**Calculated mean nearest-neighbour distance, net spin moment per atom and density of states near the Fermi level of crystals of space group P4/mmm**

We calculate the mean nearest-neighbour distance, net spin moment per atom and density of states near the Fermi level of 9 crystals of space group P4/mmm with PBEsol, using Quantum ESPRESSO, and collect the results in the table below.

| crystal | mean nearest-neighbour distance (Å) | net moment per atom (μB) | DOS within 0.2 eV of the Fermi level (states/eV per atom) |
|---|---|---|---|
| In2CoCu | 2.693 | 0.16 | 0.4 |
| CoPd | 2.616 | 1.12 | 1.2 |
| Fe6NiPd | 2.465 | 2.12 | 0.9 |
| V2MnCo | 2.453 | 0.39 | 0.9 |
| CoSi2 | 2.334 | 0.03 | 0.6 |
| TaRuPb2O6 | 2.120 | 0.10 | 0.3 |
| SrTi3O6 | 2.062 | 0.18 | 0.5 |
| Sr2VFeO6 | 2.036 | 0.31 | 0.3 |
| Ca2TiFeO6 | 2.017 | 0.27 | 0.3 |

The data show a broad trend in which the density of states near the Fermi level is higher where the mean nearest-neighbour distance is larger. Compared with V2MnCo, In2CoCu has a larger mean nearest-neighbour distance (2.693 Å against 2.453 Å) but a lower density of states near the Fermi level (0.4 states/eV per atom against 0.9 states/eV per atom), contrary to the trend. In2CoCu has the largest mean nearest-neighbour distance in the table (2.693 Å), and Ca2TiFeO6 has the smallest mean nearest-neighbour distance (2.017 Å).